In this example we look at 6 crystals of space group C2/m. For each of them the table gives the band gap, density and mean nearest-neighbour distance, all calculated with TPSS using VASP.

\begin{tabular}{lrrr}
\hline
crystal & band gap (eV) & density (g/cm³) & mean nearest-neighbour distance (Å) \\
\hline
Cu5AuSn6 & 0.000 & 8.7 & 2.628 \\
InAs & 0.000 & 7.0 & 3.024 \\
Pb6SeS5 & 0.433 & 7.6 & 2.976 \\
Si2Ge & 0.591 & 3.4 & 2.375 \\
Zn2GeSn2O8 & 1.233 & 5.7 & 1.964 \\
Ga2Si2O7 & 3.760 & 4.4 & 1.690 \\
\hline
\end{tabular}

As a rule of thumb for this table, a larger mean nearest-neighbour distance mostly comes with a smaller band gap, even if not every pair of crystals follows it. We should not expect the rule to hold for every pair. For Pb6SeS5 and Cu5AuSn6, the mean nearest-neighbour distance values are 2.976 Å and 2.628 Å, so Pb6SeS5 has the larger one, but the band gap values are 0.433 eV and 0.000 eV, and the band gap of Pb6SeS5 is larger.